## Maximum gap near the Fermi level and defect formation energy in point defects in crystals that contain sulfur

Calculations with r2SCAN, performed in VASP 6.6.1, provide the maximum gap near the Fermi level and defect formation energy of 12 point defects in crystals that contain sulfur, which are shown in the table.

```
crystal     crystal structure                                             defect  max. gap near the Fermi level (eV)  defect formation energy (eV)
Cd4SeS3                  Pmm2                       Se vacancy, cell of 31 atoms                               1.635                           3.0
Cd6TeSe2S3                 Cm         Se vacancy (site 1 of 2), cell of 35 atoms                               1.389                           2.6
Zn3Hg2S5                  R3m          S vacancy (site 4 of 5), cell of 29 atoms                               0.804                           2.1
AlInS3                    R3c                   H interstitial, cell of 31 atoms                               2.177                           1.7
Cd5SeS4                   R3m                   S interstitial, cell of 31 atoms                               0.886                           1.5
Au2SnS3                    Cc   S-on-Au antisite (site 1 of 2), cell of 36 atoms                               0.658                           1.5
HfTiS4                     Pc                Ti-on-Hf antisite, cell of 24 atoms                               0.560                           1.1
Cd5HgSe5S                  R3                  Cd interstitial, cell of 25 atoms                               0.900                           0.6
Sn4Se3S5                  R3m   Se-on-S antisite (site 1 of 3), cell of 24 atoms                               0.909                           0.1
ZnCd5Te5S                P3m1   S-on-Te antisite (site 2 of 5), cell of 36 atoms                               0.614                           0.0
Mg2Zn3S5                  R3m  Mg-on-Zn antisite (site 3 of 3), cell of 30 atoms                               3.103                          -1.3
ZnHgS2                   P3m1                Zn-on-Hg antisite, cell of 36 atoms                               0.931                          -1.7
```

In this set, the Mg-on-Zn antisite in Mg2Zn3S5 stands at the top in maximum gap near the Fermi level, with 3.103 eV, and the Ti-on-Hf antisite in HfTiS4 at the bottom, with 0.560 eV. Knowing the maximum gap near the Fermi level of a crystal in this table does not allow a reliable guess at its defect formation energy.